Using VASP and PBE, the refractive index and longitudinal speed of sound were calculated for 14 crystals that contain oxygen. The results are tabulated below.

```
crystal             long-wavelength refractive index  longitudinal speed of sound (km/s)
RbLiSO4 (P6_3)                                  1.50                                4.53
Yb4SO3 (Pm-3m)                                  2.12                                4.33
Sr2HfTiO6 (Fm-3m)                               2.27                                6.90
MgGeO3 (R-3)                                    1.91                                7.82
GeO2 (P3_221)                                   1.77                                4.20
KBiO2 (R-3m)                                    2.31                                4.26
LuYO3 (P3m1)                                    2.11                                5.06
Sr2HfGeO6 (Fm-3m)                               2.08                                6.63
TaPbAsO6 (P312)                                 2.22                                4.68
Sc2AlBiO6 (R-3)                                 2.22                                6.48
Ba2O3 (I4_1md)                                  2.00                                3.97
Na8SO3 (Pm-3m)                                  1.85                                5.61
RbNaTa2O6 (P4/mmm)                              2.34                                6.75
Si2GeSnO8 (Immm)                                2.02                                8.61
```

In this set of crystals, the longitudinal speed of sound shows no clear dependence on the refractive index. With refractive indices of 2.31 and 2.34, KBiO2 and RbNaTa2O6 are nearly alike in this respect, but their longitudinal speeds of sound, 4.26 km/s and 6.75 km/s, are clearly apart.